Change in volume per atom and density of states near the Fermi level of silver-doped crystals

For 17 silver-doped crystals, the change in volume per atom and density of states near the Fermi level were calculated with PBEsol in the unnamed plane-wave code and are given in the table.

```
crystal	crystal structure	defect	change in volume (%)	DOS within 0.4 eV of the Fermi level (states/eV per atom)
CaNi4O8	R-3m	Ag-doped, cell of 26 atoms	4.550	0.53
Al2CuO4	spinel	Ag-doped, cell of 28 atoms	2.757	0.50
Bi	R-3m	Ag-doped, cell of 32 atoms	-3.321	0.37
MgB2	P6/mmm	Ag-doped, cell of 72 atoms	0.218	0.22
MnPd	CsCl type	Ag-doped, cell of 32 atoms	0.734	0.67
MgCu2O3	Pmmn	Ag-doped, cell of 48 atoms	1.228	0.35
SrCuO2	P4/mmm	Ag-doped, cell of 32 atoms	1.607	0.20
Pt2Si	P31m	Ag-doped, cell of 27 atoms	0.401	0.14
Al3Ru4Mo	I4/mmm	Ag-doped, cell of 32 atoms	0.924	0.35
Cu3AsSe4	I-42m	Ag-doped, cell of 32 atoms	1.598	0.41
AlCuPt2	P4/mmm	Ag-doped, cell of 32 atoms	1.280	0.21
FePd3	Cu3Au type	Ag-doped, cell of 32 atoms	0.444	1.04
MnPt5P	P4/mmm	Ag-doped, cell of 28 atoms	0.524	0.40
InPt7	Fm-3m	Ag-doped, cell of 32 atoms	-0.576	1.01
LiHg3	P6_3/mmc	Ag-doped, +1.2% biaxial strain in the (0001) plane, cell of 24 atoms	0.123	0.28
Rh3W	P6_3/mmc	Ag-doped, cell of 24 atoms	0.842	0.70
TiAu2	I4/mmm	Ag-doped, cell of 27 atoms	0.006	0.69
```

Sorting by the density of states near the Fermi level does not bring the change in volume per atom into any recognisable order.